**Table of substitution energy, distance to the site's neighbours, change in volume per atom and density of states near the Fermi level for gallium-doped crystals**

For 11 gallium-doped crystals I calculated the substitution energy, distance to the site's neighbours, change in volume per atom and density of states near the Fermi level with PBEsol, using the unnamed plane-wave code. The results are in the table below.

| crystal | crystal structure | defect | substitution energy (eV) | mean distance to neighbours (Å) | change in volume (%) | DOS within 0.4 eV of the Fermi level (states/eV per atom) |
|---|---|---|---|---|---|---|
| TaSn2 | I4/mcm | Ga-doped, cell of 24 atoms | 0.3 | 3.34 | -0.030 | 0.532 |
| TiNbAl12W2 | I4/mmm | Ga-doped, cell of 32 atoms | 0.1 | 2.78 | -0.145 | 0.322 |
| AlPt3 | Cu3Au type | Ga-doped, cell of 32 atoms | 1.0 | 2.75 | 0.175 | 0.587 |
| Hf3Si2 | P4/mbm | Ga-doped, cell of 30 atoms | 0.8 | 2.74 | 0.437 | 0.662 |
| Ti10Si3Ge3 | P-62m | Ga-doped, cell of 32 atoms | 0.9 | 2.74 | 0.525 | 0.712 |
| InRh | CsCl type | Ga-doped, cell of 32 atoms | -0.3 | 2.68 | -1.005 | 0.506 |
| AlCo2Si2 | P-3m1 | Ga-doped, cell of 45 atoms | 0.7 | 2.58 | 0.577 | 0.375 |
| Co3NiSi3Ge | R3 | Ga-doped, cell of 32 atoms | -0.5 | 2.57 | -0.072 | 0.327 |
| CaSi2 | R-3m | Ga-doped, −1.2% biaxial strain in the (0001) plane, cell of 48 atoms | 0.3 | 2.44 | -0.035 | 0.221 |
| FeSi | CsCl type | Ga-doped, cell of 32 atoms | 0.7 | 2.41 | 0.519 | 0.275 |
| B13C2 | R-3m | Ga-doped, cell of 60 atoms | 2.4 | 2.07 | 2.178 | 0.180 |

Of all entries, Ga-doped TaSn2 has the largest distance to the site's neighbours, at 3.34 Å, and Ga-doped B13C2 has the smallest, at 2.07 Å. Sorting by density of states near the Fermi level puts the crystals roughly, but not exactly, in order of rising distance to the site's neighbours. One case against the trend: for Ga-doped Ti10Si3Ge3 the density of states near the Fermi level is 0.712 states/eV per atom and the distance to the site's neighbours is 2.74 Å, for Ga-doped TaSn2 the density of states near the Fermi level is 0.532 states/eV per atom and the distance to the site's neighbours is 3.34 Å. The higher density of states near the Fermi level here comes with the smaller distance to the site's neighbours. The defect energies assume neutral defects and atoms taken from or given to the pure elements.